Calculated effective electron mass, formation energy and band gap of crystals that contain caesium

Listed here are 9 crystals that contain caesium with their effective electron mass, formation energy and band gap, calculated at the r2SCAN level using the unnamed plane-wave code.

```
crystal       structure  electron mass (mₑ)  formation energy (eV/atom)  band gap (eV)
Cs3AlF6           Fm-3m                0.44                     -3.4125          7.394
Cs2Ba2Br3Cl3       Pmm2                0.45                     -2.4847          4.847
CsTl3Sn2Cl12      P-4m2                0.52                     -1.3849          3.002
CsLiTa2O6         Fm-3m                0.43                     -2.6611          2.563
CsNa3S2            C2/m                0.36                     -1.2243          2.432
Cs12Br5Cl3O2        R32                0.40                     -1.9027          2.422
Cs2Pb2IBr5       I4/mmm                0.21                     -1.5445          1.898
CsKNb2O6         P4/mmm                0.42                     -2.6150          1.802
Cs2SnI5Br          I4mm                0.28                     -1.2878          0.555
```

The band gap is largest for Cs3AlF6 and smallest for Cs2SnI5Br, with values of 7.394 eV and 0.555 eV. A larger effective electron mass usually goes together with a larger band gap in this table.

CsTl3Sn2Cl12 does not fit this tendency: its effective electron mass is larger than that of Cs3AlF6 (0.52 mₑ against 0.44 mₑ), yet its band gap is smaller (3.002 eV against 7.394 eV). CsKNb2O6 and CsNa3S2 form another exception. In my results the effective electron mass of CsKNb2O6 is 0.42 mₑ and that of CsNa3S2 is 0.36 mₑ, making it the larger effective electron mass of the two. The band gap of CsKNb2O6, however, is 1.802 eV, which is smaller than the 2.432 eV found for CsNa3S2.